For 8 films that contain iridium, we calculated the surface energy, density of states near the Fermi level and work function with LDA, using GPAW. The results are collected in the table below.

| crystal | crystal structure | film | surface energy (J/m²) | DOS within 0.2 eV of the Fermi level (states/eV per atom) | work function (eV) |
|---|---|---|---|---|---|
| MnIr(110) | P4/mmm | 3.7 Å | 3.667 | 1.45 | 5.37 |
| CoIrRu(11-20) | P3m1 | 5.3 Å | 3.312 | 1.44 | 5.04 |
| PtIr(10-10) | R-3m | 6.3 Å | 2.652 | 1.39 | 5.86 |
| NiIr2Si6(100) | Immm | 3.9 Å | 1.676 | 0.53 | 5.02 |
| Al6CuIrMo(100) | I4mm | 4.0 Å | 1.551 | 0.61 | 4.41 |
| VIrO4(100) | Cmmm | 12.6 Å | 1.371 | 0.79 | 6.28 |
| PtIrGe2(100) | Pmn2_1 | 3.6 Å | 1.370 | 0.68 | 4.97 |
| InIrBi(110) | half-Heusler | 11.4 Å | 0.986 | 0.55 | 4.63 |

MnIr(110) has the highest density of states near the Fermi level in the table, 1.45 states/eV per atom, and NiIr2Si6(100) the lowest, 0.53 states/eV per atom. The surface energy and the density of states near the Fermi level broadly follow each other in this table: where one is higher, the other is mostly higher. Against the tendency, the density of states near the Fermi level of NiIr2Si6(100) is lower than that of PtIrGe2(100) (0.53 states/eV per atom against 0.68 states/eV per atom), even though NiIr2Si6(100) has the higher surface energy (1.676 J/m² against 1.370 J/m²).